**Crystals that contain barium: density, volume per atom and density of states near the Fermi level**

Table of density, volume per atom and density of states near the Fermi level for 7 crystals that contain barium. The calculations were done in CP2K 2026.2 with PBEsol. The column for mean atomic mass is just taken from the formula, no calculation involved.

```
crystal              structure  density (g/cm³)  volume per atom (Å³)  mean atomic mass (u)  DOS within 0.2 eV of the Fermi level (states/eV per atom)
BaCrSb2                 I4/mmm              6.0                29.967                   108                                                       0.78
BaPd2GeP                  P4mm              7.5                20.126                    91                                                       0.51
BaCu2As2                I4/mmm              6.7                20.465                    83                                                       0.46
BaSi                      Cmcm              4.5                30.484                    83                                                       0.35
Ba2Zr2Te3Se3             P-6m2              5.7                31.275                   108                                                       0.34
BaNbO3        cubic perovskite              6.7                13.815                    56                                                       0.24
Ba2NbSnO6               P4/mmm              6.5                14.780                    58                                                       0.17
```

BaPd2GeP comes out with the highest density, 7.5 g/cm³. The lowest density belongs to BaSi, at 4.5 g/cm³. There is a general tendency for a higher density to come with a smaller volume per atom. Not every pair follows it. For BaPd2GeP the density is 7.5 g/cm³ and for BaNbO3 it is 6.7 g/cm³, but the volume per atom of BaPd2GeP (20.126 Å³) is larger than that of BaNbO3 (13.815 Å³). BaPd2GeP has the larger volume per atom, yet it is denser than BaNbO3. The reason is that its atoms are heavier on average, 91 u against 56 u, and density is mean atomic mass divided by volume per atom.